Set out below are the elastic constant C11 and lattice parameter a of 17 crystals of space group P31m that contain nitrogen. Every value was calculated with MACE 0.3.16, using MACE-MPA-0. Not all of these crystals need be obtainable in practice, and calculations of this sort cannot settle the matter. Some exist only on paper.

```
crystal        C11 (GPa)  a (Å)
Al2Ga3InAs3N3        119  6.172
Sc2AlGa3N6           245  5.700
Al5GaN6              349  5.442
In6As3P2N             95  7.232
Al2Ga3InP3N3         147  6.136
ScGa3In2N6           181  5.831
In6Sb5N               72  7.749
Ga3B2SbAs3N3         126  6.038
Al3Ga2InN6           309  5.582
Sc2AlGa3P5N           83  6.803
TaNbN                426  5.354
NbAlN                349  5.189
In6P5N               112  7.101
HfAlN                245  5.378
Al6As3P2N            126  6.559
ZrAlN                255  5.357
Mg3Si2GeN6           210  5.487
```

Of the crystals in the table, In6Sb5N has the largest lattice parameter a, at 7.749 Å, and NbAlN the smallest, at 5.189 Å. A larger lattice parameter a tends to go with a lower elastic constant C11 in this table.

Compare Al3Ga2InN6 with HfAlN. With 5.582 Å against 5.378 Å, Al3Ga2InN6 has a larger lattice parameter a, yet its elastic constant C11 of 309 GPa is higher than the 245 GPa of HfAlN. With lattice parameters a of 5.354 Å and 5.378 Å, TaNbN and HfAlN are hardly distinguishable in this respect, yet the elastic constant C11 is 426 GPa for the one and 245 GPa for the other.